# Table of work function, density of states near the Fermi level and surface energy across films that contain nitrogen

For 8 films that contain nitrogen we calculated the work function, density of states near the Fermi level and surface energy with LDA, using VASP 6.6.1. The results are collected in the table below.

| crystal | crystal structure | film | work function (eV) | DOS within 0.2 eV of the Fermi level (states/eV per atom) | surface energy (J/m²) |
|---|---|---|---|---|---|
| ZrTiN(100) | Pmn2_1 | 7.8 Å | 3.3 | 0.8 | 2.7 |
| NbWCN(010) | Cm | 4.4 Å | 4.4 | 0.8 | 3.8 |
| Nb2MoN3(100) | Cmcm | 8.8 Å | 4.2 | 0.6 | 2.9 |
| MoN(11-20) | P6_3/mmc | 5.6 Å | 4.5 | 0.6 | 2.8 |
| HfTi2CN2(10-10) | P-3m1 | 5.3 Å | 4.2 | 0.6 | 3.6 |
| TaNb2CN2(010) | Immm | 8.8 Å | 3.7 | 0.5 | 1.6 |
| Ta2NbCN2(010) | Amm2 | 13.7 Å | 4.7 | 0.4 | 3.8 |
| NbN(11-20) | WC type | 11.7 Å | 4.3 | 0.4 | 3.4 |

Sorting by work function and by surface energy gives broadly similar orders, since crystals with a larger work function tend to have a higher surface energy. A counterexample: MoN(11-20) (work function 4.5 eV, surface energy 2.8 J/m²) and HfTi2CN2(10-10) (work function 4.2 eV, surface energy 3.6 J/m²). The work function of MoN(11-20) is larger, yet its surface energy is lower.